Data set on crystals of space group P4/mmm, with Young's modulus and longitudinal speed of sound

This entry records Young's modulus and longitudinal speed of sound of 7 crystals of space group P4/mmm. The values were calculated with PBEsol, using VASP.

| crystal | Young's modulus (GPa) | longitudinal speed of sound (km/s) |
|---|---|---|
| CsKH2 | 20.6 | 2.96 |
| CsKI2 | 12.8 | 2.23 |
| Zr3Pd5 | 135.0 | 4.88 |
| MgPbSe2 | 82.2 | 3.94 |
| Ti2AlCu | 164.4 | 6.40 |
| Al2NiPt | 153.9 | 5.19 |
| K2BrCl | 22.8 | 3.43 |

The longitudinal speed of sound ranged from 2.23 km/s for CsKI2 to 6.40 km/s for Ti2AlCu. The order by Young's modulus matched the order by longitudinal speed of sound throughout. A mean longitudinal speed of sound of 2.87 km/s was found for the 3 crystals that contain potassium, and of 5.10 km/s for the others.